## Calculated band gap on the k-point mesh and maximum atomic spin moment of crystals that contain vanadium

The table lists the band gap on the k-point mesh and maximum atomic spin moment of 19 crystals that contain vanadium, which I calculated with r2SCAN in VASP. The crystal structures had been relaxed with PBE+U before these calculations. Gaps under 0.1 eV are given as zero. I list the mean atomic mass for reference. It comes from the formula, not from the calculations.

```
crystal     structure  gap on the k-point mesh (eV)  max. spin moment of an atom (μB)  mean atomic mass (u)
NaVO3            C2/c                           3.3                              0.00                    24
LiVTe3O12          P2                           1.8                              0.00                    37
Li5VO5           C2/c                           2.7                              0.00                    15
V2Tl4O7         P-3m1                           2.7                              0.00                    79
LiV6O15            Cm                           0.0                              0.74                    25
Cs2V5O13         I4mm                           0.8                              0.88                    36
NaLiV4O10          Pm                           0.5                              0.93                    25
V2Ag3AuO6          Pc                           0.5                              1.09                    60
Ba3V2NiO9    P6_3/mmc                           1.9                              1.68                    48
VAgF4            C2/c                           0.9                              1.87                    39
CsV2F7           C2/c                           0.7                              1.87                    37
V5Ag7O12           C2                           0.1                              1.87                    50
VSO3F          P2_1/c                           0.6                              1.88                    25
V5BO9          Cmc2_1                           0.3                              1.94                    27
VReO3F2          Cmcm                           0.0                              2.37                    46
Ti2VCoO6           R3                           0.5                              2.56                    30
V2Sb2O7          Imma                           0.0                              2.68                    42
VFeO2F2        Pmc2_1                           0.0                              4.04                    29
V4Mn3CdO12       C2/m                           0.0                              4.35                    34
```

The mean maximum atomic spin moment is 0.42 μB for the 4 crystals that contain lithium and 1.94 μB for the remaining ones. In general, where the band gap on the k-point mesh is larger, the maximum atomic spin moment tends to be smaller. An exception to this tendency: VSO3F has a band gap on the k-point mesh of 0.6 eV, above the 0.0 eV of LiV6O15, but its maximum atomic spin moment (1.88 μB) is larger than that of LiV6O15 (0.74 μB). VAgF4 and NaLiV4O10 are a further exception: VAgF4 has the larger band gap on the k-point mesh (0.9 eV against 0.5 eV), yet its maximum atomic spin moment is larger than that of NaLiV4O10 (1.87 μB against 0.93 μB).